**Minimum direct gaps: crystals that contain germanium**

We calculated the minimum direct gaps of 9 crystals that contain germanium with PBEsol, using GPAW. The table collects the results. Structure relaxation was done separately, with r2SCAN+rVV10. Mean atomic mass is given for reference. It is determined by the formula, not computed.

| crystal | mean atomic mass (u) | minimum direct gap (eV) |
|---|---|---|
| Ge2TeSe (P2_1/m) | 87.96 | 0.47 |
| Ge2TeSe (Pmn2_1) | 87.96 | 0.58 |
| Ge3PbTe4 (Pm) | 116.94 | 0.58 |
| Ge2Bi2Te5 (P-3m1) | 133.47 | 0.62 |
| Ge4Te2SeS (Pm) | 82.09 | 0.62 |
| Ge3PbSe4 (Pm) | 92.62 | 0.83 |
| Ge4Se3S (Pm) | 69.94 | 0.86 |
| Ge3PbS4 (Pm) | 69.17 | 1.21 |
| GeSnO2 (P4mm) | 55.83 | 1.74 |

The minimum direct gap ranges from 0.47 eV for Ge2TeSe (P2_1/m) up to 1.74 eV for GeSnO2. Crystals with a higher mean atomic mass mostly have a smaller minimum direct gap.

Ge2TeSe (P2_1/m) and Ge2Bi2Te5 are one counterexample. The mean atomic mass of Ge2Bi2Te5 (133.47 u) is higher than that of Ge2TeSe (P2_1/m) (87.96 u), but the minimum direct gap of Ge2Bi2Te5 (0.62 eV) is larger than that of Ge2TeSe (P2_1/m) (0.47 eV). Averaged over the 5 crystals that contain tellurium, the minimum direct gap is 0.57 eV. Over the remaining ones it is 1.16 eV.